Net spin moment per atom and density of states near the Fermi level for a set of crystals of space group Pmm2

For this exercise we took 6 crystals of space group Pmm2 and calculated their net spin moment per atom and density of states near the Fermi level with r2SCAN, using GPAW 26.7.0. The results are in the table. We did not relax the structures in this step. They had already been relaxed with PBEsol. The mean atomic mass depended only on the formula, so it was not part of the calculated results.

| crystal | mean atomic mass (u) | net moment per atom (μB) | DOS within 0.2 eV of the Fermi level (states/eV per atom) |
|---|---|---|---|
| FeCoAu | 103.9 | 1.63 | 0.67 |
| FeCo2Pt | 92.2 | 1.71 | 0.74 |
| Co2Ni3PdRu2 | 75.3 | 1.23 | 0.84 |
| MnCuAs | 64.5 | 1.14 | 0.41 |
| Fe2Co2Ni3Pd | 64.0 | 1.50 | 0.56 |
| FeCoNi | 57.8 | 1.75 | 0.55 |

Of all the crystals, FeCoNi had the largest net spin moment per atom (1.75 μB), while MnCuAs had the smallest (1.14 μB). We also compared the mean atomic mass with the net spin moment per atom, but in this table the two showed no clear relation. MnCuAs and Fe2Co2Ni3Pd had nearly the same mean atomic mass (64.5 u and 64.0 u), but their net spin moment per atom differed clearly: 1.14 μB against 1.50 μB.